Listed here are 18 crystals of space group P-3m1 that contain nitrogen together with their maximum zone-centre phonon frequency without LO shift and elastic constant C33, each calculated with PBEsol in the unnamed code.

```
crystal,"max. phonon at Γ, no LO shift (cm⁻¹)",C33 (GPa)
Nb4Al2CN,660,301.54
Nb4Si2CN,620,324.55
LaSc2N3,577,373.96
Sc5GaN6,658,436.21
Zr2HfCN2,596,445.69
ZrSi2N3,697,461.96
Zr3C2N,628,469.48
Sc2AlN3,699,483.97
Hf3C2N,658,503.89
Ti3C2N,697,549.50
ZrVN2,575,586.01
TiNbN2,691,645.82
Fe2N3,1392,655.57
ZrMoN2,572,713.64
ZrWN2,556,728.09
Nb2N3,1099,747.85
TaMo3N4,610,793.79
WMoN2,631,824.05
```

Comparing the maximum zone-centre phonon frequency without LO shift with the elastic constant C33 across the table reveals no clear pattern.